### Table of volume per atom, entropy at 298 K and Poisson's ratio for crystals of space group P-43m

The following table gives volume per atom, entropy at 298 K and Poisson's ratio for 11 crystals of space group P-43m, as calculated by VASP at the PBEsol level.

```
crystal	volume per atom (Å³)	entropy at 298 K (J/(K·mol of atoms))	Poisson's ratio
MgCd3Te4	34.0	45	0.35
Mg4TeSe3	27.8	35	0.36
Hg4TeS3	27.7	47	0.38
Be3HgTe4	25.0	33	0.28
In4P3N	22.6	31	0.32
Al3InP4	21.6	24	0.28
Lu3YNi4Sb4	19.9	35	0.24
Zn4Se3O	19.3	34	0.33
Zn4S3O	17.2	28	0.33
Hf4Ni4Ge3Sn	16.7	31	0.26
SiSn3C4	14.3	17	0.23
```

The highest Poisson's ratio in the table is that of Hg4TeS3 (0.38), the lowest that of SiSn3C4 (0.23). Volume per atom and Poisson's ratio tend to rise together across the table. Be3HgTe4 and Zn4Se3O do not follow this tendency. The volume per atom of Be3HgTe4 is larger (25.0 Å³ vs. 19.3 Å³), yet its Poisson's ratio is lower than that of Zn4Se3O (0.28 vs. 0.33). The tendency also fails for Al3InP4 relative to Zn4S3O. With volume per atom values of 21.6 Å³ and 17.2 Å³, Al3InP4 has the larger volume per atom, whereas its Poisson's ratio of 0.28 is lower than the value of 0.33 for Zn4S3O. Mean Poisson's ratio: 0.34 for the 4 crystals that contain tellurium, 0.28 for the rest.